We calculated the c-axis lattice thermal conductivity at 300 K, density and mean nearest-neighbour distance of 6 crystals that contain zinc with PET-MAD-S 1.6, using UPET, and collect the results in the table below. The mean atomic mass is determined by the composition and is therefore not an outcome of the calculations.

| crystal | mean atomic mass (u) | c-axis lattice thermal conductivity at 300 K (W/(m K)) | density (g/cm³) | mean nearest-neighbour distance (Å) |
|---|---|---|---|---|
| Ca2ZnN2 (I4/mmm) | 34.71 | 10.0 | 3.62 | 2.05 |
| MgZnS2 (P-4m2) | 38.45 | 16.5 | 3.03 | 2.37 |
| Zn4S3O (P6_3mc) | 46.71 | 24.8 | 4.47 | 2.12 |
| SrZn2P2 (P-3m1) | 56.07 | 7.5 | 4.54 | 2.58 |
| CdZnS2 (P-4m2) | 60.48 | 11.7 | 4.50 | 2.40 |
| ZnSe (wurtzite) | 72.18 | 19.5 | 5.26 | 2.45 |

Of all entries, the density is highest for ZnSe, at 5.26 g/cm³, and lowest for MgZnS2, at 3.03 g/cm³. A higher mean atomic mass is, for most of the crystals, accompanied by a higher density. Comparing MgZnS2 and Ca2ZnN2 shows a deviation from this behaviour, since MgZnS2 combines a higher mean atomic mass (38.45 u against 34.71 u) with a density that is lower (3.03 g/cm³ against 3.62 g/cm³). The comparison between MgZnS2 and Ca2ZnN2 is settled by the space each atom occupies. With a volume per atom of 21.07 Å³ against 15.94 Å³, the atoms of MgZnS2 are spread more widely, so that MgZnS2 is the less dense crystal even though its atoms are heavier, since density is mean atomic mass over volume per atom.